For 14 crystals of space group P4/m that contain oxygen, band gap and formation energy were computed using PBEsol in VASP, and the results are collected below. Mean atomic masses come from the formulas, not from the calculations.

```
crystal        band gap (eV)  mean atomic mass (u)  formation energy (eV/atom)
Sr4ZrHf3O12            3.949                 58.46                      −3.480
Sr4Zr3HfO12            3.758                 49.73                      −3.431
Sr2ZrNbO6              0.000                 45.54                      −3.165
Sr4Ta2AlGaO12          2.976                 50.05                      −3.006
Sr2ZrSnO6              3.301                 48.12                      −2.879
Li2TaNbO6              2.011                 38.37                      −2.639
Sr2NbSnO6              0.000                 48.29                      −2.612
Li2WSiO6               1.683                 32.18                      −2.296
Li2NbSbO6              1.534                 32.45                      −2.111
Li2WGeO6               1.658                 36.63                      −2.002
Li2NbBiO6              0.000                 41.18                      −1.822
Li2VBiO6               0.000                 36.98                      −1.603
Li2BiAsO6              0.000                 39.38                      −1.227
MoTe3O12               0.839                 41.92                      −1.130
```

- Crystals with a higher formation energy mostly have a smaller band gap, though not in every case.
- Not every pair fits. Li2WSiO6 has −2.296 eV/atom for the formation energy and Sr2ZrNbO6 has −3.165 eV/atom, but the band gap of Li2WSiO6 (1.683 eV) is larger than that of Sr2ZrNbO6 (0.000 eV).
- The formation energy hardly separates Li2TaNbO6 (−2.639 eV/atom) from Sr2NbSnO6 (−2.612 eV/atom), yet the band gap does: 2.011 eV against 0.000 eV.